### The lattice parameter c, formation energy and mean nearest-neighbour distance of crystals of space group P-6m2 that contain fluorine

The lattice parameter c, formation energy and mean nearest-neighbour distance of 6 crystals of space group P-6m2 that contain fluorine were calculated with r2SCAN+rVV10 by means of the unnamed code. The values are reported in the table below. The mean atomic mass given in the table is not a result of the calculations but follows directly from the formula.

```
crystal   mean atomic mass (u)  c (Å)  formation energy (eV/atom)  mean nearest-neighbour distance (Å)
HfGaP2F                     66   7.44                       -1.13                                 2.32
HfGaAs2F                    83   7.77                       -1.03                                 2.39
Lu2Cl3F3                    64   7.77                       -3.06                                 2.49
HfGaN2F                     59   6.08                       -1.43                                 1.96
Y2Cl3F3                     43   7.91                       -3.19                                 2.54
Sc2Cl3F3                    32   7.38                       -2.78                                 2.30
```

Among the crystals listed, Y2Cl3F3 has the largest lattice parameter c, at 7.91 Å, whereas the smallest lattice parameter c, 6.08 Å, belongs to HfGaN2F. The lattice parameter c and the mean nearest-neighbour distance are broadly related in the same sense, a larger lattice parameter c usually going with a larger mean nearest-neighbour distance. Of the crystals listed, 3 contain chlorine. Their mean lattice parameter c is 7.69 Å, against 7.10 Å for the others. In the series HfGaN2F 6.08 Å, HfGaP2F 7.44 Å, HfGaAs2F 7.77 Å, in which a single element is replaced by the next one down its group, the lattice parameter c rises at each step.